The effective hole mass, band gap and effective electron mass listed here for 13 crystals of three elements are calculated values. We obtained them with SCAN in GPAW 26.7.0. All crystal structures were first relaxed with PBEsol, and the calculations were then done on those structures.

| crystal | structure | hole mass (mₑ) | band gap (eV) | electron mass (mₑ) |
|---|---|---|---|---|
| MgAs2O6 | P4_2/mnm | 1.58 | 1.141 | 0.288 |
| Al3GaO6 | R3 | 1.83 | 5.582 | 0.395 |
| Si3GeO8 | C2 | 2.38 | 5.452 | 0.579 |
| GaBP2 | P3m1 | 0.32 | 0.581 | 0.316 |
| Ga2HgS4 | I-4 | 0.41 | 2.087 | 0.210 |
| YAlN2 | P3m1 | 1.97 | 2.228 | 0.264 |
| SnSiO4 | P2_1/c | 1.47 | 2.809 | 0.308 |
| TaNbN2 | Imm2 | 0.17 | 0.569 | 0.469 |
| MgSb2O6 | P4_2/mnm | 1.50 | 1.942 | 0.293 |
| Cu4ICl3 | P-43m | 0.79 | 1.025 | 0.250 |
| Ga3In5Se8 | C2 | 0.29 | 0.674 | 0.322 |
| SiGeO4 | P2_1/c | 1.30 | 3.651 | 0.369 |
| AlGa3O6 | R3 | 1.46 | 3.993 | 0.284 |

We see no clear connection between the band gap and the effective electron mass of these crystals.